Results for point defects in crystals that contain aluminium: gap between filled and empty levels and maximum atomic spin moment

This table gives the gap between filled and empty levels and maximum atomic spin moment for 8 point defects in crystals that contain aluminium. The values come from calculations with r2SCAN+D3(BJ)-ATM, done in the unnamed plane-wave code.

```
crystal	crystal structure	defect	gap between filled and empty levels (eV)	max. spin moment of an atom (μB)
Al5In2As4P3	R3m	Sn-doped, cell of 42 atoms	0.00	0.2
Mg2AlAgS4	I-42m	Na-doped, cell of 40 atoms	0.00	0.1
YAlO3	Pnma	Zn-doped, cell of 40 atoms	0.09	0.2
Al4Se3S	P3m1	Cd-doped, cell of 32 atoms	0.00	0.1
NbAlO4	C2/m	P-doped, cell of 48 atoms	1.35	0.4
AlP	wurtzite	Al vacancy, cell of 47 atoms	0.44	0.3
Al2O3	C2/m	Al vacancy (6-fold site), cell of 29 atoms	0.30	0.6
AlN	wurtzite	H interstitial, cell of 37 atoms	0.84	0.5
```

The maximum atomic spin moment and the gap between filled and empty levels tend to rise together. Where the maximum atomic spin moment is larger, the gap between filled and empty levels is mostly larger too. The Al vacancy in Al2O3 and P-doped NbAlO4 go against this tendency. The maximum atomic spin moment of the Al vacancy in Al2O3 is larger, 0.6 μB against 0.4 μB. Yet its gap between filled and empty levels is smaller, 0.30 eV against 1.35 eV.